## Calculated formation energy and mean nearest-neighbour distance of crystals that contain zirconium

VASP 6.6.1 calculations with r2SCAN+rVV10 gave the formation energy and mean nearest-neighbour distance of the 8 crystals that contain zirconium in the table. Mean atomic masses come from the chemical formulas, not from the calculations.

<table>
<tr><th>crystal</th><th>structure</th><th>formation energy (eV/atom)</th><th>mean atomic mass (u)</th><th>mean nearest-neighbour distance (Å)</th></tr>
<tr><td>ZrHfGe2O8</td><td>P422</td><td>−2.907</td><td>45.25</td><td>1.85</td></tr>
<tr><td>ZrVN2</td><td>P-6m2</td><td>−1.493</td><td>42.55</td><td>2.14</td></tr>
<tr><td>ZrTiN2</td><td>P-6m2</td><td>−1.914</td><td>41.78</td><td>2.19</td></tr>
<tr><td>ZrHfN2</td><td>P-6m2</td><td>−2.041</td><td>74.43</td><td>2.27</td></tr>
<tr><td>ZrCrSe4</td><td>P2/m</td><td>−1.064</td><td>76.52</td><td>2.56</td></tr>
<tr><td>ZrGaIn7Se7</td><td>P3m1</td><td>−0.519</td><td>94.84</td><td>2.63</td></tr>
<tr><td>ZrPt3</td><td>Cu3Au type</td><td>−1.118</td><td>169.12</td><td>2.84</td></tr>
<tr><td>ZrAl3</td><td>Cu3Au type</td><td>−0.510</td><td>43.04</td><td>2.88</td></tr>
</table>

No crystal in the table exceeds ZrAl3 in mean nearest-neighbour distance (2.88 Å), and none falls below ZrHfGe2O8 (1.85 Å). Crystals with a higher formation energy tend to have a larger mean nearest-neighbour distance. The tendency fails for ZrVN2 compared with ZrHfN2. Its formation energy is higher (−1.493 eV/atom against −2.041 eV/atom), but its mean nearest-neighbour distance is smaller (2.14 Å against 2.27 Å).